### Table of electron affinity, ionisation energy and minimum direct gap for films that contain silicon

Listed below are 16 films that contain silicon. For each, the electron affinity, ionisation energy and minimum direct gap were obtained by calculation with PBE in CP2K. The crystal structures had previously been relaxed with PBEsol.

```
crystal,crystal structure,film,electron affinity (eV),ionisation energy (eV),minimum direct gap (eV)
Sr2Ca2SiGe(100),Pmn2_1,9.8 Å,2.6,2.82,0.284
Si3Sn(010),Fmm2,"19.2 Å, H-capped",3.9,4.31,0.556
TiSiC2(11-20),P6_3mc,8.1 Å,3.7,4.32,0.618
SiGeSn(100),Ima2,"8.2 Å, H-capped",3.6,4.52,0.958
Y2Si3N4O3(100),P-42_1m,11.4 Å,2.9,4.58,1.672
Si6Ge3C(010),Cm,7.5 Å,4.5,4.64,0.288
Si3Ge(11-20),R3m,"7.8 Å, H-capped",3.4,4.69,1.330
SiGe3(11-20),P3m1,"5.9 Å, H-capped",3.1,5.08,2.334
Si2GeSn(11-20),P3m1,"4.0 Å, H-capped",2.6,5.24,2.830
Si15As2N18(0001),–,"7 Å, As at the surface",4.1,5.33,1.277
ZnSiN2(11-20),R3m,4.6 Å,4.5,5.60,1.480
SiGeO4(001),P-42_1m,16.7 Å,5.4,6.28,0.932
Y2Si2O7(110),C2/m,16.1 Å,2.0,6.33,4.345
LaTaSi2O8(100),I-4m2,10.3 Å,4.0,7.03,3.103
SiO2(010),Pna2_1,7.1 Å,3.8,8.06,4.313
SnSiO4(110),C222_1,5.1 Å,5.8,8.48,2.884
```

The ionisation energy ranges from 2.82 eV for Sr2Ca2SiGe(100) to 8.48 eV for SnSiO4(110). Crystals with a higher ionisation energy tend to have a larger minimum direct gap as well. The tendency does not hold for SiGeO4(001) and Y2Si3N4O3(100). With an ionisation energy of 6.28 eV, SiGeO4(001) exceeds Y2Si3N4O3(100) (4.58 eV), but the minimum direct gap of SiGeO4(001), 0.932 eV, is smaller than that of Y2Si3N4O3(100), 1.672 eV. The 6 crystals that contain oxygen have a mean ionisation energy of 6.79 eV. For the remaining crystals the mean is 4.66 eV. The ionisation energy hardly distinguishes SiGeO4(001) from Y2Si2O7(110) (6.28 eV against 6.33 eV). The minimum direct gap, however, is 0.932 eV for SiGeO4(001) and 4.345 eV for Y2Si2O7(110).